Calculated Fermi velocity, density of states near the Fermi level and net spin moment per atom for crystals that contain cobalt

In the following table, 6 crystals that contain cobalt are compared by their Fermi velocity, density of states near the Fermi level and net spin moment per atom. These values come from calculations with PBE in VASP. A separate method, LDA, was used to relax the crystal structures before these calculations were made. The mean atomic mass does not come from the calculations, since it is fixed by the chemical formula.

```
crystal           mean atomic mass (u)  mean Fermi velocity (×10⁵ m/s)  DOS within 0.2 eV of the Fermi level (states/eV per atom)  net moment per atom (μB)
CoW3 (Fm-3m)                       153                             2.7                                                      0.988                     0.343
CoIrRu (P3m1)                      117                             4.2                                                      1.192                     0.446
Mn2CoRu (Pmmm)                      67                             2.5                                                      1.566                     1.317
FeCo2Ni (P4/mmm)                    58                             3.0                                                      0.924                     1.531
Mn2CoPd (Pmmm)                      69                             2.5                                                      1.467                     1.535
Mn2FeCo (Pmmm)                      56                             2.3                                                      1.258                     1.631
```

As a rough trend, the net spin moment per atom is smaller for crystals whose Fermi velocity is higher. CoIrRu and CoW3 go against this tendency. CoIrRu has the higher Fermi velocity of the two (4.2 ×10⁵ m/s against 2.7 ×10⁵ m/s), but its net spin moment per atom (0.446 μB) is larger than that of CoW3 (0.343 μB).